PBEsol calculations in SIESTA supplied the effective hole mass, volume per atom and band gap of the 11 crystals that contain oxygen in the following table.

```
crystal    structure  hole mass (mₑ)  volume per atom (Å³)  band gap (eV)
PbZrO3          Amm2           0.558                 14.49           2.54
LuAuO2      P6_3/mmc           0.687                 15.49           2.20
LuYO3           P3m1           0.853                 12.94           4.15
La2SeO2        P-3m1           0.989                 20.22           2.35
ZrCdB2O6         R-3           1.157                 10.86           4.01
SrO2            Cmcm           1.504                 17.02           2.58
TiSi3O8         P2/m           1.555                  8.51           1.15
ZrHfTi2O8        I-4           1.594                 10.56           3.13
Al2O3            R-3           1.843                  9.05           5.68
Ti3GeO8         P2/m           1.892                 10.21           1.51
LiCrO2          C2/m           2.200                  8.50           1.32
```

No crystal in the table exceeds La2SeO2 in volume per atom (20.22 Å³), and none falls below LiCrO2 (8.50 Å³). Sorting the table by effective hole mass shows the volume per atom decreasing for the most part. La2SeO2 and PbZrO3 do not fit the pattern. With 0.989 mₑ, La2SeO2 has a larger effective hole mass than PbZrO3 with 0.558 mₑ, yet the volume per atom of La2SeO2 (20.22 Å³) is larger than that of PbZrO3 (14.49 Å³). The 3 crystals that contain titanium have a mean volume per atom of 9.76 Å³, the remainder one of 13.57 Å³.